Table: band gaps of crystals that contain nitrogen

I've put the band gaps of 6 crystals that contain nitrogen into the table below. The figures come from DD-PBE0 calculations run in VASP 6.6.1. Bear in mind that the structures were relaxed with a different method, r2SCAN+rVV10, before these runs. The mean atomic mass follows from the formula alone and needs no calculation of this kind.

| crystal | mean atomic mass (u) | band gap (eV) |
|---|---|---|
| BN (P6_3/mmc) | 12.41 | 6.360 |
| BN (P-6m2) | 12.41 | 6.266 |
| GaB5N6 (P-62m) | 17.32 | 5.224 |
| GaBN2 (Amm2) | 27.14 | 4.197 |
| Ga5BN6 (P-62m) | 36.96 | 3.165 |
| GaN (P-6m2) | 41.87 | 2.586 |

The band gap is largest for BN (P6_3/mmc), at 6.360 eV, and smallest for GaN, at 2.586 eV. If you compare two crystals, the one with the larger band gap usually has the lower mean atomic mass.